Maximum instantaneous d-shell moment and maximum lasting d-shell moment of crystals that contain palladium: calculated values

Using w2dynamics at the PBEsol+DMFT level, the maximum instantaneous d-shell moment and maximum lasting d-shell moment were worked out for 10 crystals that contain palladium, as the table shows. The structures used here had first been relaxed with r2SCAN. The calculations assume a paramagnet at 600 K. The mean atomic mass in the table was not a result of the calculations. It followed directly from the chemical formula.

| crystal | structure | mean atomic mass (u) | max. instantaneous moment of a d shell (μB) | max. lasting moment of a d shell (μB) |
|---|---|---|---|---|
| InCuPd2 | Heusler | 98 | 0.649 | 0.00 |
| ZrPdSi | P-62m | 75 | 0.793 | 0.01 |
| CoNiPd2Si4 | Pm | 55 | 1.329 | 0.08 |
| Ba2PdF6 | I4/mmm | 55 | 1.865 | 1.82 |
| VPd2 | Immm | 88 | 2.100 | 0.64 |
| NiPdSn4 | P4/mmm | 107 | 0.961 | 0.06 |
| Pd4Mo | I4/m | 104 | 1.900 | 0.37 |
| AuPd | P4/mmm | 152 | 0.647 | 0.04 |
| NiCuPd2Sn4 | C2/m | 101 | 0.956 | 0.07 |
| PdGe | Pnma | 90 | 0.779 | 0.02 |

No crystal in the table exceeded the maximum instantaneous d-shell moment of VPd2, which came to 2.100 μB, and none fell below the 0.647 μB of AuPd. The maximum lasting d-shell moment and the maximum instantaneous d-shell moment tended to go up together in this table. Not every pair followed this tendency. AuPd had the larger maximum lasting d-shell moment (0.04 μB against 0.01 μB for ZrPdSi), yet its maximum instantaneous d-shell moment was smaller: 0.647 μB against 0.793 μB.